# Debye temperature, Young's modulus and Poisson's ratio across a set of crystals of space group Cm

The table below gives the Debye temperature, Young's modulus and Poisson's ratio of 9 crystals of space group Cm, calculated with PET-MAD-S 1.6 in UPET.

| crystal | elastic Debye temperature (K) | Young's modulus (GPa) | Poisson's ratio |
|---|---|---|---|
| Cd2PbTe2Se | 141.60 | 31.5 | 0.33 |
| Mg6Te5Se | 203.56 | 37.1 | 0.33 |
| Ge7Pb3 | 203.60 | 60.0 | 0.29 |
| In5Sb2As3 | 214.78 | 59.9 | 0.30 |
| Ga3In3Sb5As | 223.23 | 63.1 | 0.27 |
| AlGaInAs3 | 302.98 | 87.7 | 0.27 |
| HfW2MoSi5 | 416.40 | 240.4 | 0.29 |
| Zr4Hf4C3N5 | 557.85 | 370.1 | 0.21 |
| Si5GeSnC5 | 750.42 | 294.1 | 0.22 |

Compare Poisson's ratio and Young's modulus and you find that the higher the Poisson's ratio, the lower the Young's modulus, in most but not all cases. HfW2MoSi5 and Ga3In3Sb5As run against this: HfW2MoSi5 has the higher Poisson's ratio (0.29 against 0.27), yet its Young's modulus is higher (240.4 GPa against 63.1 GPa).